For 12 crystals of space group C2, the table shows the density and volume per atom. These were obtained from PET-OMAD-S calculations in UPET. The mean atomic mass in the table was not calculated. It is taken from the formula.

| crystal | mean atomic mass (u) | density (g/cm³) | volume per atom (Å³) |
|---|---|---|---|
| CsRbGeI3Br3 | 101.3 | 4.641 | 36.24 |
| CsRbTiI3Br3 | 98.5 | 4.497 | 36.38 |
| AlIn3Sb2As2 | 95.6 | 5.335 | 29.75 |
| Mg2Cd2HgTeSe4 | 91.8 | 5.314 | 28.67 |
| Cd2As3P | 80.1 | 5.556 | 23.94 |
| Al2Ag2Se3S | 67.3 | 4.844 | 23.08 |
| V2Pb3O8 | 65.5 | 7.294 | 14.91 |
| K2Na2SiGeAs4 | 52.5 | 3.193 | 27.28 |
| YSc6GaN8 | 33.8 | 4.931 | 11.37 |
| WSi3O8 | 33.0 | 3.361 | 16.31 |
| SiO2 | 20.0 | 1.927 | 17.26 |
| Na3LiH8N4 | 8.8 | 1.382 | 10.51 |

Of all crystals in the table, CsRbTiI3Br3 has the largest volume per atom, at 36.38 Å³. The smallest volume per atom belongs to Na3LiH8N4, at 10.51 Å³. Most crystals with a larger volume per atom also have a higher mean atomic mass. The rule is not strict. K2Na2SiGeAs4 and Al2Ag2Se3S go against this tendency. The volume per atom of K2Na2SiGeAs4 is larger, 27.28 Å³ against 23.08 Å³. Yet its mean atomic mass is lower, 52.5 u against 67.3 u. The mean volume per atom is 16.16 Å³ for the 3 crystals that contain oxygen. It is 25.25 Å³ for the remaining crystals.